Table of densities of states near the Fermi level for crystals of space group Cm

The table below lists the densities of states near the Fermi level of 7 crystals of space group Cm, as calculated with r2SCAN+D3(BJ) in VASP 6.6.1. Before the present calculations, all structures were relaxed with PBE. The mean atomic mass follows from the formula and is therefore not a calculated result. Some of these crystals exist only on paper, and calculations of this kind do not show whether all of them can be made.

\begin{tabular}{lrr}
\hline
crystal & mean atomic mass (u) & DOS within 0.2 eV of the Fermi level (states/eV per atom) \\
\hline
Si2GeC & 35.2 & 0.1 \\
Si2Ge2SnC & 55.4 & 0.1 \\
GePb2C & 124.8 & 0.2 \\
BaMgBi2Sb2 & 137.2 & 0.4 \\
BaCaBi2Sb2 & 139.8 & 0.4 \\
BaSrBi2Sb2 & 147.7 & 0.5 \\
BaLaBi2Sb2 & 156.3 & 0.6 \\
\hline
\end{tabular}

A tendency can be seen in the table: a higher mean atomic mass mostly comes with a higher density of states near the Fermi level. For the 3 crystals that contain germanium, the density of states near the Fermi level averages 0.1 states/eV per atom, against 0.5 states/eV per atom for the other crystals.